For 7 point defects in crystals that contain aluminium, I calculated maximum gap near the Fermi level and maximum atomic spin moment with LDA in CP2K 2026.2, and the table collects them. For the structures themselves, a prior relaxation with PBE was used.

```
crystal      crystal structure                                                                defect  max. gap near the Fermi level (eV)  max. spin moment of an atom (μB)
AlInHgSe2S2                 C2                                          In vacancy, cell of 34 atoms                                0.55                             0.443
AlF3                      Cmcm                                            Si-doped, cell of 24 atoms                                4.97                             0.745
InAlN2                    P3m1                                      N interstitial, cell of 37 atoms                                0.21                             0.625
Al5GaN6                     Cm                                                               5.56% C                                2.97                             0.529
NaAlO2                    R-3m  Cd-doped, +1.2% biaxial strain in the (0001) plane, cell of 28 atoms                                3.40                             0.139
YSc2Al2InN6                 P1                                                               8.33% C                                1.87                             0.555
Al2GaInN4                P-42m                                          In vacancy, cell of 31 atoms                                1.10                             0.684
```

For the N interstitial in InAlN2 the maximum gap near the Fermi level is 0.21 eV, the smallest in the set, whereas Si-doped AlF3 reaches 4.97 eV, the largest. Maximum gap near the Fermi level and maximum atomic spin moment show no clear relation here. For the 4 entries that contain indium, the mean maximum gap near the Fermi level comes to 0.93 eV. The remaining crystals average 3.78 eV.